### Table of density of states near the Fermi level and mean nearest-neighbour distance for films that contain antimony

Listed below are 21 films that contain antimony. Their density of states near the Fermi level and mean nearest-neighbour distance were calculated in VASP with PBE.

| crystal | crystal structure | film | DOS within 0.2 eV of the Fermi level (states/eV per atom) | mean nearest-neighbour distance (Å) |
|---|---|---|---|---|
| CoSb2(001) | P2_1/c | 8.8 Å | 0.835 | 2.473 |
| ScSb(001) | rock salt | 14.7 Å | 0.181 | 2.904 |
| PtSb(10-10) | – | 11 Å, Sb at the surface | 0.459 | 2.747 |
| Ba2Sb(100) | I4/mmm | 7.9 Å | 0.812 | 3.560 |
| PdBiSb(100) | P-1 | 8.0 Å | 0.510 | 2.734 |
| PdSbS(001) | P2_13 | 6.3 Å | 0.504 | 2.474 |
| NiSb(10-10) | NiAs type | 13.7 Å | 0.640 | 2.567 |
| GeSb2Te4(10-11) | R-3m | 7.5 Å | 0.633 | 2.837 |
| In3BiSb2(100) | – | 7 Å, Sb at the surface | 0.587 | 3.132 |
| FeSb(11-20) | NiAs type | 8.0 Å | 1.283 | 2.560 |
| PtSb2(001) | Pa-3 | 9.8 Å | 0.366 | 2.649 |
| CuAuSb2(10-10) | P-3m1 | 11.3 Å | 0.313 | 2.679 |
| SrCu2Sb2(100) | P4/nmm | 4.6 Å | 0.445 | 2.701 |
| InSb(010) | Pmmn | 6.1 Å | 0.695 | 2.978 |
| NiSb2(100) | Pnnm | 7.8 Å | 0.598 | 2.484 |
| Mg2Sb3(11-20) | P-3m1 | 4.8 Å | 0.644 | 2.848 |
| AlSb2As3(001) | – | 8 Å, Sb at the surface | 0.444 | 2.608 |
| LuScSb2(001) | – | 12 Å, Lu at the surface | 0.195 | 2.951 |
| SnSb(100) | – | 9 Å, Sn at the surface | 0.437 | 3.028 |
| Cu2Sb(001) | – | 12 Å, Sb at the surface | 0.403 | 2.615 |
| InSb2(001) | – | 7 Å, Sb at the surface | 0.755 | 3.336 |

The highest density of states near the Fermi level belongs to FeSb(11-20) at 1.283 states/eV per atom, the lowest density of states near the Fermi level to ScSb(001) at 0.181 states/eV per atom. Between density of states near the Fermi level and mean nearest-neighbour distance there is no clear trend in these data. The density of states near the Fermi level of In3BiSb2(100) (0.587 states/eV per atom) is close to that of NiSb2(100) (0.598 states/eV per atom), while their mean nearest-neighbour distance differs clearly, 3.132 Å against 2.484 Å.